Point defects in crystals that contain nitrogen compared by change in volume per atom, distance to the site's neighbours and substitution energy

The table collects calculated change in volume per atom, distance to the site's neighbours and substitution energy for 20 point defects in crystals that contain nitrogen. The method was PET-OMat-S+D3(BJ), and the program UPET 0.3.1.

| crystal | crystal structure | defect | change in volume (%) | mean distance to neighbours (Å) | substitution energy (eV) |
|---|---|---|---|---|---|
| Zr4Ru2N | Fd-3m | Hf-doped, cell of 28 atoms | -0.15 | 2.672 | -0.23 |
| NbZn2BiN4 | Pm | Pb-doped, −0.75% biaxial strain in the (010) plane, cell of 32 atoms | -0.11 | 2.467 | 0.27 |
| Ti2BrN2Cl | Pmm2 | S-doped, cell of 24 atoms | -0.77 | 2.343 | 1.79 |
| Sc3AlN4 | R-3m | Hg-doped, cell of 32 atoms | 3.57 | 2.303 | 6.92 |
| ScN | zinc blende | Cd-doped, cell of 32 atoms | 0.91 | 2.279 | 5.05 |
| YAlN2 | R-3m | Mg-doped, cell of 28 atoms | -2.29 | 2.279 | 1.87 |
| YScInN3 | P3m1 | Ga-doped, cell of 24 atoms | -1.90 | 2.265 | -0.12 |
| Al5GaN6 | P31m | As-doped, cell of 36 atoms | 4.60 | 2.255 | 5.04 |
| ZnCN2 | I-42d | Cd-doped, cell of 48 atoms | 2.06 | 2.224 | 0.74 |
| Al2GaN3 | Cm | Hg-doped, cell of 36 atoms | 3.16 | 2.222 | 6.69 |
| ScAlGa2N4 | P-42m | Pb-doped, cell of 32 atoms | 2.70 | 2.199 | 3.15 |
| AlN | wurtzite | Na-doped, cell of 48 atoms | 2.02 | 2.173 | 7.05 |
| Si3Ge3N8 | P-6 | Bi-doped, cell of 28 atoms | 3.72 | 2.133 | 4.97 |
| YScAl2N4 | P2/m | Si-doped, cell of 32 atoms | -0.94 | 2.058 | 1.91 |
| InAlN2 | P3m1 | Ga-doped, cell of 36 atoms | 0.54 | 2.022 | 1.67 |
| SiGe5N8 | Pm | Sb-doped, cell of 28 atoms | 2.47 | 1.970 | 3.09 |
| In5BP2N4 | P3m1 | Ge-doped, cell of 36 atoms | -1.32 | 1.939 | 0.31 |
| Si2N2O | Cmc2_1 | Ga-doped, cell of 30 atoms | 1.77 | 1.874 | 3.14 |
| Al2InN3 | P3m1 | Si-doped, cell of 36 atoms | -0.76 | 1.811 | 0.98 |
| AlGaInN3 | Imm2 | Si-doped, cell of 30 atoms | -3.62 | 1.799 | -2.31 |

Looking down the column for substitution energy, we find the highest value for Na-doped AlN (7.05 eV) and the lowest for Si-doped AlGaInN3 (-2.31 eV). There is a tendency for substitution energy and change in volume per atom to go together: a higher substitution energy generally comes with a larger change in volume per atom. Not every pair fits, however. For Mg-doped YAlN2 and Hf-doped Zr4Ru2N the substitution energy is 1.87 eV and -0.23 eV, and the change in volume per atom is -2.29 % and -0.15 %, so the higher substitution energy here goes with the smaller change in volume per atom. With a substitution energy of 5.05 eV, Cd-doped ScN is very close to As-doped Al5GaN6, at 5.04 eV. The change in volume per atom is another matter: 0.91 % for Cd-doped ScN, 4.60 % for As-doped Al5GaN6. All defects considered here are neutral. Their energies are given for atoms exchanged with the pure elements.